The table below collects the mean nearest-neighbour distance, density and minimum optical phonon frequency for 7 crystals that contain aluminium, computed with PBE in VASP.

```
crystal     structure  mean nearest-neighbour distance (Å)  density (g/cm³)  min. optical phonon at Γ (cm⁻¹)
ScAlSb2           R3m                                 2.74              3.9                             31.0
AlAgTe2         I-42d                                 2.70              5.2                             31.3
AlPt2          I4/mmm                                 2.60             15.5                             66.2
Al3SbAsP           Cm                                 2.46              3.5                             77.9
Al3GaAs2P2         Pm                                 2.41              3.4                             88.0
ScAl2N3        Cmc2_1                                 1.94              3.3                            206.9
VMnAlCo         F-43m                                 2.48              6.8                            226.8
```

Of all the crystals here, VMnAlCo gives the highest minimum optical phonon frequency, 226.8 cm⁻¹, and ScAlSb2 the lowest minimum optical phonon frequency, 31.0 cm⁻¹. Broadly, crystals with a higher minimum optical phonon frequency have a smaller mean nearest-neighbour distance, though not every pair follows this. One exception is VMnAlCo against Al3GaAs2P2: VMnAlCo has the higher minimum optical phonon frequency (226.8 cm⁻¹ against 88.0 cm⁻¹), yet its mean nearest-neighbour distance is larger, 2.48 Å against 2.41 Å.

Whether all of these crystals can be made is not something these calculations show, and some are known only on paper.